Here we have 17 films that contain nickel, and for each one the table lists the surface energy and mean nearest-neighbour distance, which we calculated with MACE-MPA-0 in MACE 0.3.16.

```json
[
  {"crystal": "Zr2Ni(101)", "crystal structure": "I4/mcm", "film": "4.0 Å", "surface energy (J/m²)": 1.72, "mean nearest-neighbour distance (Å)": 2.548},
  {"crystal": "Ni2CuIr(110)", "crystal structure": "Pmmm", "film": "8.5 Å", "surface energy (J/m²)": 1.80, "mean nearest-neighbour distance (Å)": 2.543},
  {"crystal": "NiPd(001)", "crystal structure": "C2/m", "film": "8.6 Å", "surface energy (J/m²)": 1.74, "mean nearest-neighbour distance (Å)": 2.514},
  {"crystal": "NiPb3P4(100)", "crystal structure": "I-42m", "film": "14.8 Å", "surface energy (J/m²)": 0.12, "mean nearest-neighbour distance (Å)": 2.395},
  {"crystal": "NiCuRu(110)", "crystal structure": "I4mm", "film": "7.3 Å", "surface energy (J/m²)": 2.05, "mean nearest-neighbour distance (Å)": 2.489},
  {"crystal": "Ni3Sn4(001)", "crystal structure": "C2/m", "film": "15.0 Å", "surface energy (J/m²)": 0.84, "mean nearest-neighbour distance (Å)": 2.589},
  {"crystal": "TiAlCoNi(110)", "crystal structure": "P4mm", "film": "6.3 Å", "surface energy (J/m²)": 1.74, "mean nearest-neighbour distance (Å)": 2.457},
  {"crystal": "Fe3Ni2Pt(100)", "crystal structure": "Pmma", "film": "5.5 Å", "surface energy (J/m²)": 2.18, "mean nearest-neighbour distance (Å)": 2.512},
  {"crystal": "NiO(001)", "crystal structure": "rock salt", "film": "6.3 Å", "surface energy (J/m²)": 1.49, "mean nearest-neighbour distance (Å)": 2.099},
  {"crystal": "NiCu2(110)", "crystal structure": "C2/m", "film": "9.9 Å", "surface energy (J/m²)": 1.77, "mean nearest-neighbour distance (Å)": 2.459},
  {"crystal": "NbNiSi(110)", "crystal structure": "half-Heusler", "film": "7.9 Å", "surface energy (J/m²)": 2.05, "mean nearest-neighbour distance (Å)": 2.389},
  {"crystal": "Fe5Ni(11-20)", "crystal structure": "R-3m", "film": "5.8 Å", "surface energy (J/m²)": 1.35, "mean nearest-neighbour distance (Å)": 2.330},
  {"crystal": "NiSi(001)", "crystal structure": "P2_13", "film": "6.8 Å", "surface energy (J/m²)": 1.25, "mean nearest-neighbour distance (Å)": 2.329},
  {"crystal": "NiPtSiGe(100)", "crystal structure": "Pmn2_1", "film": "7.1 Å", "surface energy (J/m²)": 1.35, "mean nearest-neighbour distance (Å)": 2.364},
  {"crystal": "Zn3Ni2Cu(110)", "crystal structure": "P4/mmm", "film": "5.7 Å", "surface energy (J/m²)": 1.36, "mean nearest-neighbour distance (Å)": 2.486},
  {"crystal": "NiP2(001)", "crystal structure": "Pa-3", "film": "5.4 Å", "surface energy (J/m²)": 0.86, "mean nearest-neighbour distance (Å)": 2.202},
  {"crystal": "NiAuSn2(11-20)", "crystal structure": "P-3m1", "film": "6.3 Å", "surface energy (J/m²)": 0.79, "mean nearest-neighbour distance (Å)": 2.621}
]
```

For mean nearest-neighbour distance, the two ends are NiAuSn2(11-20) at 2.621 Å and NiO(001) at 2.099 Å. Knowing the surface energy of a crystal in this table doesn't really tell you much about its mean nearest-neighbour distance.